## Table of band gaps for crystals that contain selenium

This section reports band gaps of 10 crystals that contain selenium, computed with LDA in SIESTA 5.4.2. The calculations were performed on structures previously relaxed with PBE+D3(BJ). The mean atomic mass requires no calculation beyond the formula of each crystal.

| crystal | band gap (eV) | mean atomic mass (u) |
|---|---|---|
| ZrHfTe2Se2 (Pm) | 0.00 | 113.81 |
| TaBiSe4 (P-6m2) | 0.00 | 117.64 |
| HfTeSe (P2/m) | 0.00 | 128.35 |
| ReSeS (P6_3mc) | 0.00 | 99.08 |
| Zr3TiTe4Se4 (P3m1) | 0.00 | 95.65 |
| Zr3HfSe6S2 (Pm) | 0.15 | 82.51 |
| ZrSnSe3S (Cm) | 0.26 | 79.82 |
| Hf5Se4S6 (P-3m1) | 0.40 | 93.38 |
| MoSeS (Pm) | 0.63 | 68.99 |
| WMo2Se6 (Cm) | 0.78 | 94.40 |

Splitting the table by whether the crystals contain tellurium gives mean band gaps of 0.00 eV for those 3 crystals and 0.32 eV for the others. In general, the mean atomic mass is lower where the band gap is larger. The relation is a tendency, not a rule. WMo2Se6 and ZrSnSe3S do not follow this tendency. WMo2Se6 has the larger band gap (0.78 eV against 0.26 eV), but its mean atomic mass (94.40 u) is higher than that of ZrSnSe3S (79.82 u). LDA generally gives band gaps below the measured ones.